### Computed volume per atom and density, crystals of two elements

For 11 crystals of two elements, the table shows volume per atom and density. These are results of r2SCAN calculations run in the unnamed plane-wave code. Unlike the other columns, mean atomic mass follows from the formula alone.

```json
[
  {"crystal": "TlOs", "structure": "R-3m", "volume per atom (Å³)": 18.0, "density (g/cm³)": 18.223, "mean atomic mass (u)": 197},
  {"crystal": "CdTe", "structure": "CsCl type", "volume per atom (Å³)": 26.6, "density (g/cm³)": 7.491, "mean atomic mass (u)": 120},
  {"crystal": "SrPd2", "structure": "cubic Laves", "volume per atom (Å³)": 20.2, "density (g/cm³)": 8.229, "mean atomic mass (u)": 100},
  {"crystal": "PtS2", "structure": "fluorite", "volume per atom (Å³)": 17.6, "density (g/cm³)": 8.167, "mean atomic mass (u)": 86},
  {"crystal": "As2S", "structure": "P4/nmm", "volume per atom (Å³)": 21.1, "density (g/cm³)": 4.779, "mean atomic mass (u)": 61},
  {"crystal": "Si2Sb", "structure": "antifluorite", "volume per atom (Å³)": 23.6, "density (g/cm³)": 4.169, "mean atomic mass (u)": 59},
  {"crystal": "SrO", "structure": "zinc blende", "volume per atom (Å³)": 21.8, "density (g/cm³)": 3.952, "mean atomic mass (u)": 52},
  {"crystal": "Cu3N", "structure": "ReO3 type", "volume per atom (Å³)": 13.6, "density (g/cm³)": 6.247, "mean atomic mass (u)": 51},
  {"crystal": "AlCo3", "structure": "Cu3Au type", "volume per atom (Å³)": 11.5, "density (g/cm³)": 7.338, "mean atomic mass (u)": 51},
  {"crystal": "ZrH", "structure": "P4_2/mmc", "volume per atom (Å³)": 13.1, "density (g/cm³)": 5.837, "mean atomic mass (u)": 46},
  {"crystal": "Cr2Be", "structure": "P6/mmm", "volume per atom (Å³)": 10.6, "density (g/cm³)": 5.876, "mean atomic mass (u)": 38}
]
```

Of the crystals listed, CdTe has the largest volume per atom (26.6 Å³). The smallest belongs to Cr2Be (10.6 Å³). As a rule, though with exceptions, a crystal with a higher mean atomic mass here also has a larger volume per atom. TlOs and Si2Sb are an exception. The mean atomic mass of TlOs, 197 u, exceeds that of Si2Sb, 59 u, yet the volume per atom of TlOs is smaller: 18.0 Å³ against 23.6 Å³.